## Formation energy and band gap of crystals that contain arsenic

Here are 7 crystals that contain arsenic. The columns show formation energy and band gap. These are calculated values. The method is revPBE+D3(BJ), and the program is the unnamed code.

```
crystal,structure,formation energy (eV/atom),band gap (eV)
AlGa2InSb3As,Pm,-0.039,0.0
AlGa2InSb2As2,Pm,-0.101,0.0
GaInAsN,Cm,0.093,0.0
GaInSbAs,Cm,-0.079,0.0
AlGa2InAs4,Pm,-0.234,0.3
AlGa2InSbAs3,Pm,-0.176,0.4
GaInAsP,Cm,-0.187,0.4
```

Among these crystals, GaInAsN has the highest formation energy. AlGa2InAs4 has the lowest one. The formation energy tends to go against the band gap. Crystals whose band gap is larger mostly have a formation energy that is lower. Not every pair fits. AlGa2InSbAs3 has the larger band gap, 0.4 eV compared with 0.3 eV for AlGa2InAs4. Its formation energy, −0.176 eV/atom, is higher than the −0.234 eV/atom of AlGa2InAs4.